**Crystals that contain sulfur: volume per atom and density**

This table covers 10 crystals that contain sulfur. Listed are volume per atom and density, calculated at the BLYP level with the unnamed code. Unlike the other columns, mean atomic mass follows from the formula alone.

| crystal | mean atomic mass (u) | volume per atom (Å³) | density (g/cm³) |
|---|---|---|---|
| HgS (zinc blende) | 116.3 | 28.9 | 6.7 |
| ZrS (rock salt) | 61.6 | 18.9 | 5.4 |
| CdS (zinc blende) | 72.2 | 27.5 | 4.4 |
| BaS (rock salt) | 84.7 | 34.9 | 4.0 |
| ZnS (zinc blende) | 48.7 | 21.3 | 3.8 |
| ScS (rock salt) | 38.5 | 18.7 | 3.4 |
| SnS (zinc blende) | 75.4 | 36.8 | 3.4 |
| CaS (rock salt) | 36.1 | 24.2 | 2.5 |
| MgS (zinc blende) | 28.2 | 23.7 | 2.0 |
| Li2S (antifluorite) | 15.3 | 15.9 | 1.6 |

Density generally follows mean atomic mass: crystals whose mean atomic mass is higher mostly have a higher density. Compare BaS and ZrS: BaS has the higher mean atomic mass (84.7 u, 61.6 u), yet its density of 4.0 g/cm³ is lower than that of ZrS, 5.4 g/cm³. With a volume per atom of 34.9 Å³ against 18.9 Å³, the atoms of BaS take up more room than those of ZrS. This more than compensates for their higher mass and makes BaS the less dense crystal.